**The distance to the site's neighbours, density of states near the Fermi level and substitution energy of point defects in crystals that contain indium**

The table below lists the calculated distance to the site's neighbours, density of states near the Fermi level and substitution energy of 12 point defects in crystals that contain indium, obtained with r2SCAN in VASP.

| crystal | crystal structure | defect | mean distance to neighbours (Å) | DOS within 0.4 eV of the Fermi level (states/eV per atom) | substitution energy (eV) |
|---|---|---|---|---|---|
| In2TeSe | R-3m | Cl-doped, cell of 28 atoms | 3.1098 | 0.45 | −0.272 |
| AgInTe2 | R-3m | Hg-doped, cell of 28 atoms | 3.0755 | 0.45 | 0.989 |
| Al2In | CdI2 type | Ga-doped, cell of 27 atoms | 3.0145 | 0.39 | 0.023 |
| Ti3In | P6_3/mmc | Pb-doped, cell of 24 atoms | 2.9670 | 1.08 | 0.215 |
| In2Pt | antifluorite | Zn-doped, cell of 24 atoms | 2.7352 | 0.39 | 0.466 |
| YIn3N4 | Pm-3m | Se-doped, cell of 32 atoms | 2.6205 | 0.05 | 1.664 |
| In3Bi3S8 | R-3m | Zn-doped, cell of 28 atoms | 2.6125 | 0.20 | −0.174 |
| AlInSbN | R3m | S-doped, cell of 28 atoms | 2.4965 | 0.17 | −2.257 |
| Ti2InN | P6_3/mmc | Se-doped, cell of 32 atoms | 2.3718 | 0.55 | 3.989 |
| MgZrInC | P-6m2 | B-doped, cell of 32 atoms | 2.3180 | 0.30 | 1.184 |
| In3As2N | P3m1 | C-doped, cell of 24 atoms | 2.2973 | 0.14 | 1.689 |
| Hf2InC | P6_3/mmc | O-doped, cell of 32 atoms | 2.2886 | 0.27 | −2.497 |

The distance to the site's neighbours does not follow the substitution energy in any clear way across this set. At one end of the range sits Se-doped Ti2InN, with a substitution energy of 3.989 eV. At the other end is O-doped Hf2InC, with −2.497 eV. The defects are neutral, and their energies refer to atoms exchanged with the pure elements.